Computed longitudinal speed of sound, elastic constant C33 and elastic constant C44 for crystals of space group P4/mmm

Listed below are the longitudinal speed of sound, elastic constant C33 and elastic constant C44 of 8 crystals of space group P4/mmm. All values were calculated with MACE-MPA-0 in MACE.

```
crystal,longitudinal speed of sound (km/s),C33 (GPa),C44 (GPa)
AlFeBi2O6,5.4,231.05,97
Hf5WN6,5.7,519.20,76
TiCo2W,5.5,261.42,113
La2Ga8Co,4.3,116.68,45
WMoO6,8.0,518.58,63
NiCu,5.2,199.54,105
YScN2,8.6,368.51,149
InCu6Sn,4.3,147.13,49
```

Nearly equal elastic constant C33 does not imply similar longitudinal speed of sound: Hf5WN6 and WMoO6 have 519.20 GPa and 518.58 GPa, but 5.7 km/s and 8.0 km/s. Crystals with a higher elastic constant C33 tend to have a higher longitudinal speed of sound. Compared with YScN2, Hf5WN6 has the higher elastic constant C33 (519.20 GPa against 368.51 GPa), yet its longitudinal speed of sound is lower, at 5.7 km/s against 8.6 km/s.